### Computed density and lattice parameter a for crystals of space group Pmm2 that contain selenium

We calculated the density and lattice parameter a of 9 crystals of space group Pmm2 that contain selenium using rVV10 as implemented in the unnamed plane-wave code. The table below collects the values. No calculation was needed for the mean atomic mass, which followed from each formula.

| crystal | mean atomic mass (u) | density (g/cm³) | a (Å) |
|---|---|---|---|
| NbW3Se8 | 106.3 | 8.14 | 3.391 |
| NbW2MoSe8 | 99.0 | 7.59 | 3.393 |
| ReMo3Se8 | 92.2 | 7.20 | 3.335 |
| PtMo3Se8 | 92.9 | 7.08 | 3.387 |
| NbWMo2Se8 | 91.7 | 7.03 | 3.395 |
| TiTaMo2Se8 | 87.7 | 6.61 | 3.423 |
| NbMo3Se8 | 84.4 | 6.47 | 3.396 |
| CdSn5Se6 | 98.3 | 5.84 | 4.268 |
| HfTi2GeSe8 | 81.6 | 5.36 | 3.657 |

Where the lattice parameter a was larger, the density was usually lower. One exception was NbW3Se8 compared with ReMo3Se8. Its lattice parameter a was larger, at 3.391 Å versus 3.335 Å, but its density, at 8.14 g/cm³, was higher than the 7.20 g/cm³ of ReMo3Se8. NbW3Se8 and NbMo3Se8 matched closely in lattice parameter a, with 3.391 Å and 3.396 Å, while their densities of 8.14 g/cm³ and 6.47 g/cm³ were clearly apart. At one end of the range was CdSn5Se6, with a lattice parameter a of 4.268 Å. At the other was ReMo3Se8, with 3.335 Å.